Crystals of four elements: product of resistivity and mean free path and basal-plane phonon-limited resistivity at 300 K

The table lists product of resistivity and mean free path and basal-plane phonon-limited resistivity at 300 K for 12 crystals of four elements, calculated with PBEsol in the unnamed plane-wave code.

```
crystal     structure  resistivity × mean free path (×10⁻¹⁶ Ω m²)  basal-plane phonon-limited resistivity at 300 K (μΩ cm)
CuPtIrRu         P4mm                                        7.82                                                        7
LaNi2B2C       I4/mmm                                       11.70                                                       13
ZrHfCN         P4/mmm                                       11.26                                                       13
HfTiCN            R3m                                        9.43                                                       14
TaNbCN            R3m                                        8.56                                                       17
Ti2NbC2N         I4mm                                        8.68                                                       20
ZrTaCN           P3m1                                       17.91                                                       26
YNi2B2C        I4/mmm                                       10.13                                                       26
Zr2Ti2SiGe       P4mm                                       15.71                                                       39
Hf2NbC2N         P3m1                                       13.85                                                       39
ZrHfCO           P3m1                                       21.50                                                       56
HfTiWC3          P3m1                                       14.59                                                       75
```

HfTiWC3 has the highest basal-plane phonon-limited resistivity at 300 K, at 75 μΩ cm. CuPtIrRu has the lowest, at 7 μΩ cm. The data show a tendency for basal-plane phonon-limited resistivity at 300 K to increase with product of resistivity and mean free path: entries with a larger product of resistivity and mean free path mostly have a higher basal-plane phonon-limited resistivity at 300 K. The tendency does not hold for LaNi2B2C compared with Ti2NbC2N. With product of resistivity and mean free path values of 11.70 ×10⁻¹⁶ Ω m² and 8.68 ×10⁻¹⁶ Ω m², their basal-plane phonon-limited resistivities at 300 K are 13 μΩ cm and 20 μΩ cm, so the basal-plane phonon-limited resistivity at 300 K of LaNi2B2C is lower. The comparison of ZrHfCN with TaNbCN runs against the tendency too: product of resistivity and mean free path is 11.26 ×10⁻¹⁶ Ω m² for ZrHfCN and 8.56 ×10⁻¹⁶ Ω m² for TaNbCN, so ZrHfCN has the larger product of resistivity and mean free path, but basal-plane phonon-limited resistivity at 300 K is 13 μΩ cm for ZrHfCN and 17 μΩ cm for TaNbCN, which makes it lower for ZrHfCN. The mean basal-plane phonon-limited resistivity at 300 K is 39 μΩ cm among the 5 crystals that contain hafnium and 21 μΩ cm among the rest.